## Calculated surface energy and work function for films that contain silicon

Below, the table shows the surface energy and work function of 10 films that contain silicon, as we calculate them with PBE in GPAW 26.7.0.

| crystal | crystal structure | film | surface energy (J/m²) | work function (eV) |
|---|---|---|---|---|
| SiGe2Pb(100) | Pmn2_1 | 10.5 Å | 0.66 | 4.536 |
| Ni2SiGe(001) | P2_1/m | 11.5 Å | 1.36 | 4.438 |
| PdPtSi2(100) | Pmn2_1 | 5.4 Å | 1.35 | 4.670 |
| MnNi2Si(110) | Heusler | 6.0 Å | 1.50 | 4.644 |
| ZnSiBi2(11-20) | R3m | 9.0 Å | 0.31 | 4.201 |
| TiSi2(001) | Cmcm | 7.2 Å | 1.60 | 4.427 |
| CaZrSi2(010) | Amm2 | 6.1 Å | 1.49 | 3.702 |
| PdPt5Si3(100) | C2 | 12.3 Å | 1.31 | 5.138 |
| TaSiAs(100) | P4/nmm | 5.3 Å | 1.97 | 4.676 |
| CeNi2SiGe(100) | I4mm | 6.1 Å | 1.56 | 3.826 |

Of all the crystals here, PdPt5Si3(100) shows the largest work function, at 5.138 eV, while CaZrSi2(010) shows the smallest work function, at 3.702 eV. The surface energy does not follow the work function in any clear way here.